### Calculated minimum direct gaps for crystals that contain antimony

This table holds calculated minimum direct gaps for 16 crystals that contain antimony. The method is PBE, and the program is GPAW. All structures were first relaxed with rev-vdW-DF2. The calculations here then started from them. Mean atomic mass comes straight from the formula, not from the calculations.

```
crystal	minimum direct gap (eV)	mean atomic mass (u)
BSbN2 (P-3m1)	2.17	40.1
ScGe2SbS5 (P3m1)	0.83	52.5
Sn2SbS2Cl3 (Cmc2_1)	1.00	66.2
ScGe2SbSe5 (P3m1)	0.66	78.5
TaPb2SbO6 (Pmm2)	1.20	81.3
Sn2SbS2Br3 (Cmc2_1)	0.90	82.9
Sn2SbS2I3 (Cmc2_1)	0.69	100.5
Sb2TeSe2 (R-3m)	0.18	105.8
Ge2SbAsTe5 (P3m1)	0.26	108.9
YGe2SbTe5 (P3m1)	0.55	110.4
ScGeSb3Te7 (P3m1)	0.45	114.7
GeSnSb4Te8 (C2/m)	0.16	121.4
GeBiSb3Te7 (P3m1)	0.19	128.3
Sn2BiSb3Te8 (Cm)	0.19	130.9
GeBi2Sb2Te7 (P-3m1)	0.26	135.6
SnBiSbTe4 (P2_1/m)	0.22	137.1
```

Crystals with a larger minimum direct gap mostly have a lower mean atomic mass. Compare GeBi2Sb2Te7 and Sb2TeSe2. The minimum direct gap of GeBi2Sb2Te7 is larger, 0.26 eV against 0.18 eV, but its mean atomic mass is higher: 135.6 u against 105.8 u. Mean minimum direct gap: 0.27 eV for the 9 crystals that contain tellurium, 1.06 eV for all others.